Listed here are 9 crystals that contain lithium with their formation energy and mean nearest-neighbour distance. These are calculated values, obtained with r2SCAN in VASP 6.6.1, not measurements.

| crystal | formation energy (eV/atom) | mean nearest-neighbour distance (Å) |
|---|---|---|
| LiMgPdSn (P4_222) | -0.53 | 2.7720 |
| LiLaCdSb2 (Pmmm) | -0.71 | 3.0296 |
| Li2LaYCu4P4 (P-3m1) | -0.92 | 2.4834 |
| LiNO3 (R3m) | -0.93 | 1.4058 |
| LiTaS3 (R3c) | -1.16 | 2.3628 |
| LiZr2S4 (C2/m) | -1.81 | 2.5732 |
| Ca2LiReO6 (Fm-3m) | -2.46 | 2.0495 |
| Na2LiF4 (spinel) | -2.46 | 1.9892 |
| LiTaO3 (R-3c) | -2.97 | 1.9678 |

Broadly, the mean nearest-neighbour distance follows the formation energy: a higher formation energy mostly goes with a larger mean nearest-neighbour distance. One exception is LiNO3. Its formation energy is higher than that of Ca2LiReO6 (-0.93 eV/atom against -2.46 eV/atom), yet its mean nearest-neighbour distance is smaller (1.4058 Å against 2.0495 Å). Of the crystals listed, 3 contain oxygen. Their mean formation energy is -2.12 eV/atom, while that of the others is -1.26 eV/atom. Among these crystals the formation energy is highest for LiMgPdSn and lowest for LiTaO3, with values of -0.53 eV/atom and -2.97 eV/atom. A similar formation energy does not guarantee a similar mean nearest-neighbour distance. For Li2LaYCu4P4 and LiNO3 the formation energy is -0.92 eV/atom and -0.93 eV/atom, while the mean nearest-neighbour distance is 2.4834 Å and 1.4058 Å.